**The formation energy, volume per atom and density of crystals that contain oxygen from calculation**

The calculations used SevenNet-l3i5+D3(BJ) as implemented in SevenNet. They were carried out for 18 crystals that contain oxygen. The table gives the resulting formation energy, volume per atom and density. Unlike the other columns, the mean atomic mass is fixed by the formula.

```
crystal             formation energy (eV/atom)  volume per atom (Å³)  density (g/cm³)  mean atomic mass (u)
Ca4Al6SO12 (I-43m)                     -3.0341                16.050             2.46                 23.75
ZnCO3 (R-3c)                           -1.4529                 9.597             4.34                 25.08
ZrSiO4 (I4_1/amd)                      -3.1592                11.148             4.55                 30.55
Ga2SiO5 (Pnnm)                         -2.2301                11.864             4.33                 30.94
ZnAl2SnO6 (P-3m1)                      -2.1704                11.172             4.96                 33.40
Zr2AlAgO6 (Pmm2)                       -2.5066                13.483             5.09                 41.33
MgZn2CdO4 (Pm)                         -1.6321                13.132             5.24                 41.43
ScInO3 (P6_3/mmc)                      -2.5560                13.030             5.30                 41.55
ScInO3 (R32)                           -2.6099                12.396             5.57                 41.55
Sc2AlBiO6 (P-6m2)                      -2.6053                12.855             5.45                 42.19
MgSnO2 (P2_1/m)                        -1.8480                16.073             4.52                 43.75
Zr2HfTiO8 (P-1)                        -3.3083                12.306             6.04                 44.73
NaLiTa2O6 (R32)                        -2.7028                11.370             7.12                 48.78
ZnAlTlO4 (R3m)                         -1.7291                12.025             7.12                 51.53
BaNaHfNbO6 (F-43m)                     -2.9499                13.706             6.39                 52.77
GePbO4 (Cmmm)                          -1.2141                11.954             7.96                 57.30
NdLu2YO6 (R32)                         -3.5409                14.047             8.03                 67.91
Lu2O3 (P-3m1)                          -3.7176                12.433            10.63                 79.59
```

Sorted by density, the table starts with Ca4Al6SO12 at 2.46 g/cm³. It ends with Lu2O3 at 10.63 g/cm³. The table shows a tendency. A higher mean atomic mass usually comes with a higher density.

An exception appears with MgSnO2 and MgZn2CdO4. With 43.75 u, MgSnO2 has the higher mean atomic mass, while MgZn2CdO4 has 41.43 u. The density of MgSnO2, 4.52 g/cm³, is lower than the 5.24 g/cm³ of MgZn2CdO4. The heavier atoms of MgSnO2 would raise its density. Their larger volume lowers it more. The volumes per atom are 16.073 Å³ for MgSnO2 and 13.132 Å³ for MgZn2CdO4. This accounts for MgSnO2 being the less dense crystal.